**Calculated volume per atom and minimum direct gap of crystals that contain silicon**

The table below lists the volume per atom and minimum direct gap of 11 crystals that contain silicon. All values were calculated with PBE in the unnamed code.

| crystal | structure | volume per atom (Å³) | minimum direct gap (eV) |
|---|---|---|---|
| K2SiF6 | Fm-3m | 15.787 | 7.182 |
| SiGeO4 | C222_1 | 15.304 | 4.220 |
| Si3Ge3N8 | P-6 | 11.620 | 2.969 |
| Si2SnCO8 | C2 | 12.748 | 2.959 |
| Si2SnCO8 | Cmmm | 9.314 | 1.945 |
| Si5PbN8 | Pm | 11.650 | 1.639 |
| MgSiP2 | I-42d | 21.194 | 1.375 |
| Si7Ge | Cm | 20.809 | 0.895 |
| Ca3SiSe | P3m1 | 29.042 | 0.833 |
| YNbSiGeS8 | I-4m2 | 22.312 | 0.715 |
| SiGe | Pmma | 22.006 | 0.443 |

The volume per atom and the minimum direct gap mostly move in opposite directions. A crystal with a larger volume per atom usually has a smaller minimum direct gap. Compare K2SiF6 and Si2SnCO8 (Cmmm): the volume per atom is larger for K2SiF6 (15.787 Å³ as opposed to 9.314 Å³), yet the minimum direct gap of K2SiF6 is larger, at 7.182 eV against 1.945 eV. The largest volume per atom in the table belongs to Ca3SiSe (29.042 Å³), and the smallest belongs to Si2SnCO8 (Cmmm) (9.314 Å³). The mean volume per atom is 12.455 Å³ for the 3 crystals that contain oxygen, and 19.303 Å³ for all the others.